### Elastic constant C12 and shear modulus for a set of crystals of space group P-6m2 that contain iridium

We calculated elastic constant C12 and shear modulus for 11 crystals of space group P-6m2 that contain iridium. The method was PET-OMAD-S, and the program was UPET 0.3.1.

\begin{tabular}{lrr}
\hline
crystal & C12 (GPa) & shear modulus (GPa) \\
\hline
NbIr6Mo & 222 & 178.7 \\
TaNbIr6 & 222 & 173.2 \\
TiNbIr6 & 221 & 166.3 \\
Pt6RhIr & 233 & 65.5 \\
Ag6RhIr & 128 & 50.4 \\
GaIr2As & 184 & 47.5 \\
Cu6RhIr & 194 & 46.7 \\
Al6RhIr & 152 & 45.3 \\
GaIr2Bi & 132 & 42.6 \\
Al3Cu3Ir2 & 174 & 40.0 \\
GaIr2Sn & 149 & 38.9 \\
\hline
\end{tabular}

Pt6RhIr has the highest elastic constant C12 in the table, at 233 GPa. Ag6RhIr has the lowest, at 128 GPa. As a tendency, a higher elastic constant C12 goes with a higher shear modulus. The tendency does not hold for Al3Cu3Ir2 and Ag6RhIr. Al3Cu3Ir2 has a higher elastic constant C12 (174 GPa vs. 128 GPa). Its shear modulus is nonetheless lower (40.0 GPa vs. 50.4 GPa). For the 3 crystals that contain niobium, the mean elastic constant C12 is 222 GPa. For the rest it is 168 GPa.